Computed surface energy, mean nearest-neighbour distance and work function for films that contain ruthenium

The table lists surface energy, mean nearest-neighbour distance and work function for 9 films that contain ruthenium. All values were calculated with r2SCAN in VASP 6.6.1.

\begin{tabular}{lrrrrr}
\hline
crystal & crystal structure & film & surface energy (J/m²) & mean nearest-neighbour distance (Å) & work function (eV) \\
\hline
NiRu(110) & P4/mmm & 9.1 Å & 2.8 & 2.51 & 4.881 \\
NiRu2Si2Ge(110) & P4/mmm & 4.2 Å & 1.3 & 2.43 & 4.867 \\
GaRu3(100) & I4/mmm & 5.6 Å & 2.6 & 2.59 & 4.812 \\
NiRuSi2(010) & Pmn2\_1 & 10.9 Å & 2.9 & 2.32 & 4.603 \\
TiRu(110) & CsCl type & 10.8 Å & 2.8 & 2.60 & 4.577 \\
Al2Ru(110) & I4/mmm & 4.5 Å & 2.0 & 2.56 & 4.564 \\
NbAlRu2(110) & Heusler & 6.5 Å & 2.8 & 2.60 & 4.545 \\
Al4RuMo(100) & Cmmm & 9.0 Å & 1.7 & 2.60 & 4.405 \\
BaRu2As2(101) & I4/mmm & 7.8 Å & 1.3 & 2.60 & 4.154 \\
\hline
\end{tabular}

The work function and the mean nearest-neighbour distance tend to run opposite. A larger work function usually comes with a smaller mean nearest-neighbour distance. NiRu(110) and NiRuSi2(010) go against this. The work function of NiRu(110) is larger, 4.881 eV against 4.603 eV. Yet its mean nearest-neighbour distance is larger, 2.51 Å against 2.32 Å.